Calculated values of the ionisation energy, band gap and electron affinity are given below for 9 films that contain cadmium. They were obtained with HSEsol, using VASP. The structures used here had previously been relaxed with r2SCAN.

\begin{tabular}{lrrrrr}
\hline
crystal & crystal structure & film & ionisation energy (eV) & band gap (eV) & electron affinity (eV) \\
\hline
CdO(11-20) & wurtzite & 5.5 Å & 6.65 & 2.0 & 4.6 \\
CdSiBi2(110) & I-42d & 6.9 Å & 4.71 & 0.3 & 4.4 \\
MgCdSe2(11-20) & R-3m & 7.9 Å & 5.66 & 1.4 & 4.3 \\
Cd2Hg3Te3Se2(010) & Cm & 9.2 Å & 5.77 & 1.5 & 4.2 \\
Cd5Te4S(11-20) & R3m & 9.0 Å & 5.98 & 2.1 & 3.9 \\
HgCdTe2(11-20) & P3m1 & 6.9 Å & 5.84 & 2.1 & 3.8 \\
MgZn3CdSe5(100) & Imm2 & 6.1 Å & 6.27 & 2.6 & 3.6 \\
MgCdS2(11-20) & R3m & 4.1 Å & 7.12 & 3.8 & 3.3 \\
InCdSbS(11-20) & R3m & 4.4 Å & 5.82 & 2.6 & 3.2 \\
\hline
\end{tabular}

Crystals with a larger band gap tend to have a higher ionisation energy as well. An exception is provided by InCdSbS(11-20) and CdO(11-20). The band gap is larger for InCdSbS(11-20), at 2.6 eV compared with 2.0 eV, yet the ionisation energy of InCdSbS(11-20) is lower, at 5.82 eV compared with 6.65 eV.